This table collects r2SCAN results for the bulk modulus and lattice parameter a of 14 crystals with the Heusler structure. I performed the calculations with GPAW.

```
crystal  bulk modulus (GPa)   a (Å)
Li2TlPb               33.39  6.9956
Sc2ZnPd              100.96  6.6325
Hf2ZnPd              142.47  6.6169
LiIn2Rh              101.45  6.4734
Li2InAg               40.08  6.4667
Li2CdSi               44.86  6.3190
LiPd2Sn              116.89  6.3071
NbAlRu2              246.94  6.1611
LiTaRu2              200.52  6.0886
LiPd2Ge              134.98  6.0358
LiRu2W               235.16  6.0152
LiPd2Si              152.65  5.9243
LiCrRu2              224.62  5.8005
LiCo2Si              193.91  5.4337
```

In terms of bulk modulus, NbAlRu2 (246.94 GPa) and Li2TlPb (33.39 GPa) mark the two ends of the set. Across the table, the lattice parameter a and the bulk modulus broadly move in opposite directions. An exception: NbAlRu2 has a larger lattice parameter a than LiPd2Si (6.1611 Å against 5.9243 Å), yet its bulk modulus of 246.94 GPa is higher than the 152.65 GPa of LiPd2Si. For LiPd2Ge and LiRu2W, the bulk moduli (134.98 GPa and 235.16 GPa) differ clearly, although the lattice parameters a (6.0358 Å and 6.0152 Å) are nearly the same. The 4 crystals that contain ruthenium have a mean bulk modulus of 226.81 GPa, against 106.16 GPa for the rest.